### Calculated work function and density of states near the Fermi level of films that contain hafnium

The table below lists the work function and density of states near the Fermi level of 11 films that contain hafnium, as calculated with optB86b-vdW in VASP. All structures had first been relaxed with PBEsol, and the calculations were then done on them.

| crystal | crystal structure | film | work function (eV) | DOS within 0.2 eV of the Fermi level (states/eV per atom) |
|---|---|---|---|---|
| HfTi2CN2(010) | Imm2 | 8.7 Å | 3.20 | 0.3 |
| Zr2HfN3(001) | Immm | 19.3 Å | 3.25 | 0.4 |
| HfMnAl2Ge2(100) | – | 8 Å, Hf at the surface | 3.70 | 0.5 |
| HfTiSi2(100) | – | 7 Å, Hf at the surface | 3.83 | 0.5 |
| ZrHfAg(001) | – | 12 Å, Hf at the surface | 4.02 | 1.6 |
| ZrHfCu(001) | – | 11 Å, Hf at the surface | 4.21 | 1.4 |
| Lu3Hf2(0001) | – | 13 Å, Hf at the surface | 4.28 | 2.0 |
| HfTa2Si4Ge2(001) | C222 | 6.7 Å | 4.45 | 0.9 |
| HfPtGe2(100) | Pmn2_1 | 7.6 Å | 4.54 | 0.6 |
| HfNb2B6(11-20) | – | 9 Å, Hf at the surface | 4.62 | 0.1 |
| HfWO4(010) | Pmmm | 10.3 Å | 5.69 | 0.4 |

Looking down the column for density of states near the Fermi level, we find the highest value for Lu3Hf2(0001) (2.0 states/eV per atom) and the lowest for HfNb2B6(11-20) (0.1 states/eV per atom). Knowing the work function of a crystal in this table tells us little about its density of states near the Fermi level.